The table that follows gives calculated values of mean nearest-neighbour distance and shear modulus for 17 crystals that contain cobalt. All calculations were run in SevenNet 0.13.0 with SevenNet-0.

| crystal | mean nearest-neighbour distance (Å) | shear modulus (GPa) |
|---|---|---|
| CoAg2GeSe4 (Pmn2_1) | 2.42 | 11.16 |
| FeCoNi2Si8 (Cm) | 2.32 | 18.17 |
| CoSb3 (Im-3) | 2.54 | 19.61 |
| Co2NiSn6 (P-3m1) | 2.68 | 21.57 |
| AlCoNi (half-Heusler) | 2.37 | 33.73 |
| Fe2CoPd (P-6m2) | 2.59 | 34.49 |
| FeCoPd4 (Cm) | 2.59 | 35.43 |
| Mg4Zn2CoNiF16 (P-1) | 2.02 | 36.08 |
| Na2GaCoO4 (P-3m1) | 2.12 | 40.44 |
| Mn3Co4WP4 (Pm) | 2.25 | 45.62 |
| CoNi2PtSi4 (Pm) | 2.32 | 46.96 |
| NbCo4Mo (F-43m) | 2.50 | 57.91 |
| FeCo3Ni4 (P2/m) | 2.47 | 58.21 |
| Hf2Co12P7 (P-6) | 2.23 | 58.37 |
| MnCoNi5Ir (Pmmm) | 2.48 | 61.40 |
| FeCoPt2 (Pmmm) | 2.65 | 66.76 |
| TaCo6W (P4/mmm) | 2.56 | 72.94 |

Of the crystals listed, Co2NiSn6 has the largest mean nearest-neighbour distance, at 2.68 Å, and Mg4Zn2CoNiF16 the smallest, at 2.02 Å. In this set, knowing the shear modulus of a crystal says little about its mean nearest-neighbour distance. Despite an almost equal shear modulus, 35.43 GPa for FeCoPd4 and 36.08 GPa for Mg4Zn2CoNiF16, the two crystals show a distinctly different mean nearest-neighbour distance: 2.59 Å and 2.02 Å, respectively. Calculations of this kind do not show whether all of these crystals can be made. Some of them exist only on paper.